## Calculated values of mean nearest-neighbour distance and surface energy for films with (11-20) faces

I computed the mean nearest-neighbour distance and surface energy of 18 films with (11-20) faces at the MACE-MPA-0+D3(BJ) level with MACE 0.3.16, and the table below summarizes the values.

| crystal | crystal structure | film | mean nearest-neighbour distance (Å) | surface energy (J/m²) |
|---|---|---|---|---|
| Cd2PCl(11-20) | P3m1 | 8.6 Å | 2.53 | 0.28 |
| CsNiCl3(11-20) | P6_3/mmc | 10.6 Å | 2.60 | 0.34 |
| CdHgSeS(11-20) | R3m | 8.5 Å | 2.54 | 0.37 |
| MgCd4Te2Se3(11-20) | R3m | 6.6 Å | 2.64 | 0.41 |
| MgZnPI(11-20) | P3m1 | 8.5 Å | 2.41 | 0.43 |
| InSb(11-20) | wurtzite | 4.7 Å | 2.81 | 0.50 |
| MgCdSe2(11-20) | R3m | 8.5 Å | 2.55 | 0.53 |
| MgZnSe2(11-20) | P3m1 | 8.2 Å | 2.45 | 0.54 |
| GaIn4As5(11-20) | R3m | 4.2 Å | 2.56 | 0.60 |
| Mg3Se2S(11-20) | P3m1 | 6.2 Å | 2.45 | 0.68 |
| Al2SbP(11-20) | P3m1 | 6.1 Å | 2.41 | 0.68 |
| AlGaInAs3(11-20) | P3m1 | 6.1 Å | 2.47 | 0.76 |
| CdSiN2(11-20) | R3m | 6.3 Å | 1.82 | 0.86 |
| Al5As3P2(11-20) | R3m | 4.0 Å | 2.36 | 0.89 |
| Li2NbBiO6(11-20) | R-3 | 5.2 Å | 1.96 | 0.98 |
| InN(11-20) | wurtzite | 5.3 Å | 2.12 | 1.68 |
| ScAlGaN3(11-20) | P3m1 | 9.7 Å | 1.91 | 1.79 |
| MgZnO2(11-20) | R-3m | 4.5 Å | 2.05 | 2.23 |

Of the crystals in the table, InSb(11-20) has the largest mean nearest-neighbour distance (2.81 Å) and CdSiN2(11-20) the smallest (1.82 Å). Crystals with a higher surface energy tend to have a smaller mean nearest-neighbour distance, although the trend is not without exceptions. For InSb(11-20) and Cd2PCl(11-20), the trend is reversed: InSb(11-20) has the higher surface energy of the two (0.50 J/m² and 0.28 J/m²), but the mean nearest-neighbour distance of InSb(11-20) (2.81 Å) is larger than that of Cd2PCl(11-20) (2.53 Å).